## Calculated elastic constant C11 and density for crystals of two elements

In the following table, 10 crystals of two elements are compared by their elastic constant C11 and density. These values come from calculations with RPBE+D3 in VASP. The column with the mean atomic mass follows from the formula alone and is not a calculated result.

```
crystal,structure,C11 (GPa),mean atomic mass (u),density (g/cm³)
AlN,wurtzite,378.42,20.5,3.2
AlP,wurtzite,153.05,29.0,2.3
InN,zinc blende,146.67,64.4,6.6
AlAs,wurtzite,128.46,51.0,3.6
AlSb,wurtzite,95.13,74.4,4.1
InP,zinc blende,83.98,72.9,4.6
GaSb,zinc blende,74.76,95.7,5.4
InAs,zinc blende,68.26,94.9,5.4
GaBi,zinc blende,55.62,139.4,7.0
InSb,zinc blende,54.25,118.3,5.4
```

Crystals with a higher elastic constant C11 mostly have a lower mean atomic mass, although this is a tendency and not a strict rule. InN and AlAs go against this tendency. InN has the higher elastic constant C11 of the two (146.67 GPa against 128.46 GPa), but its mean atomic mass (64.4 u) is higher than that of AlAs (51.0 u). The elastic constant C11 ranges from 54.25 GPa for InSb up to 378.42 GPa for AlN. The series AlN 378.42 GPa, AlP 153.05 GPa, AlAs 128.46 GPa, AlSb 95.13 GPa changes only one element, which moves down a group of the periodic table. The elastic constant C11 decreases at each step. A mean elastic constant C11 of 188.77 GPa is found for the 4 crystals that contain aluminium, while the other crystals have a mean of 80.59 GPa.